# Density and transverse speed of sound of crystals of space group P4/mmm

Calculated values of density and transverse speed of sound for 11 crystals of space group P4/mmm follow. Method: PBE, program: SIESTA.

```
crystal   density (g/cm³)  transverse speed of sound (km/s)
SrCuO2                5.5                              3.46
Mg4SiGe               2.5                              4.22
Sc2CN                 4.0                              5.29
PdPt                 16.3                              1.82
Al3Cu                 4.0                              3.50
FeNi                  8.4                              3.22
SrCaAsBr              3.9                              2.43
NiRu                 10.7                              3.33
AgPt                 15.1                              1.33
SnPbF4                6.5                              1.78
Zn2TeSe               6.5                              2.27
```

Sc2CN has the highest transverse speed of sound in the table, 5.29 km/s, and AgPt the lowest, 1.33 km/s. Crystals with a higher transverse speed of sound mostly have a lower density. Compare SrCuO2 with SrCaAsBr: transverse speed of sound 3.46 km/s and 2.43 km/s, density 5.5 g/cm³ and 3.9 g/cm³. Here the higher transverse speed of sound comes with the higher density.